### Table of formation energy and density for crystals of space group P3m1

Consider 8 crystals of space group P3m1. For each of them, formation energy and density were calculated with rev-vdW-DF2, using VASP, and the results are collected in the table.

| crystal | formation energy (eV/atom) | density (g/cm³) |
|---|---|---|
| HfWSe3S | -0.9064 | 8.0 |
| VGe2SbS5 | -0.4742 | 4.4 |
| PtTeO | -0.3349 | 11.3 |
| VGe2SbSe5 | -0.3183 | 5.7 |
| Sn4Te3Se5 | -0.1152 | 6.3 |
| VGe2SbTe5 | -0.1097 | 6.4 |
| Re2TeSe3 | 0.0039 | 9.5 |
| TaSi5Ge3C3 | 0.1685 | 5.3 |

The formation energy ranges from -0.9064 eV/atom for HfWSe3S up to 0.1685 eV/atom for TaSi5Ge3C3. Comparing density with formation energy row by row, no consistent pattern appears. Along VGe2SbS5 -0.4742 eV/atom, VGe2SbSe5 -0.3183 eV/atom, VGe2SbTe5 -0.1097 eV/atom, where one element moves down its group, the formation energy goes up with each step.